Crystals of four elements, calculated band gap and effective hole mass

The band gap and effective hole mass shown here for 9 crystals of four elements are calculated values. VASP 6.6.1 was used, with HLE17 as the method. Prior to these calculations, the structures were relaxed with PBEsol. The mean atomic mass column is obtained from the formula alone, not from the calculations.

| crystal | mean atomic mass (u) | band gap (eV) | hole mass (mₑ) |
|---|---|---|---|
| La2MnCdO6 (R-3) | 54.12 | 1.945 | 2.192 |
| MgZn3Se2S2 (Cmm2) | 55.31 | 2.897 | 0.531 |
| Zn3SnSe2S2 (Cmm2) | 67.11 | 1.246 | 0.907 |
| ZnAlSbSe (R3m) | 73.27 | 0.900 | 0.254 |
| Zn3PbSe2S2 (Cmm2) | 78.18 | 1.665 | 1.018 |
| MgZn2BeTe4 (P3m1) | 84.31 | 2.416 | 0.437 |
| MgBeCd2Te4 (P3m1) | 96.07 | 1.987 | 0.447 |
| AlHgSbSe (R3m) | 107.08 | 0.458 | 0.176 |
| MgBeHg2Te4 (P3m1) | 118.11 | 0.757 | 0.243 |

Crystals with a larger effective hole mass tend to have a lower mean atomic mass. This does not hold for every pair. Zn3PbSe2S2 has a larger effective hole mass than MgZn3Se2S2 (1.018 mₑ against 0.531 mₑ), but a higher mean atomic mass (78.18 u against 55.31 u).